For 9 crystals of two elements, the density of states near the Fermi level and maximum atomic spin moment were calculated with PBE, using SIESTA 5.4.2. The results are gathered in the table below. Unlike the other columns, the mean atomic mass does not come from the calculations but from the formula of each crystal.

| crystal | structure | DOS within 0.2 eV of the Fermi level (states/eV per atom) | mean atomic mass (u) | max. spin moment of an atom (μB) |
|---|---|---|---|---|
| MoO2 | rutile | 0.3 | 43 | 1.70 |
| Ni4N | R-3m | 1.4 | 50 | 0.65 |
| CrAs | Pnma | 0.4 | 63 | 2.72 |
| CrSb2 | I4/mcm | 0.5 | 99 | 2.46 |
| Al2Co | CdI2 type | 0.6 | 38 | 0.61 |
| Fe3N | P6_322 | 0.7 | 45 | 2.13 |
| ScNi5 | P6/mmm | 1.0 | 56 | 0.34 |
| Cr3Se4 | C2/m | 0.3 | 67 | 3.64 |
| Co2Ru | CdI2 type | 1.5 | 73 | 1.55 |

The maximum atomic spin moment ranges from 0.34 μB for ScNi5 to 3.64 μB for Cr3Se4. There is a tendency in the table for the maximum atomic spin moment to be smaller where the density of states near the Fermi level is higher. We should not read too much into this tendency. For CrSb2 the density of states near the Fermi level is 0.5 states/eV per atom and for MoO2 it is 0.3 states/eV per atom, so CrSb2 has the higher density of states near the Fermi level. Its maximum atomic spin moment, however, is larger, at 2.46 μB against 1.70 μB. The tendency does not hold for Co2Ru and Al2Co either. Of the two, Co2Ru has the higher density of states near the Fermi level, 1.5 states/eV per atom against 0.6 states/eV per atom for Al2Co, while its maximum atomic spin moment, 1.55 μB, is larger than the 0.61 μB found for Al2Co. On average, the maximum atomic spin moment is 2.94 μB for the 3 crystals that contain chromium and 1.16 μB for the rest.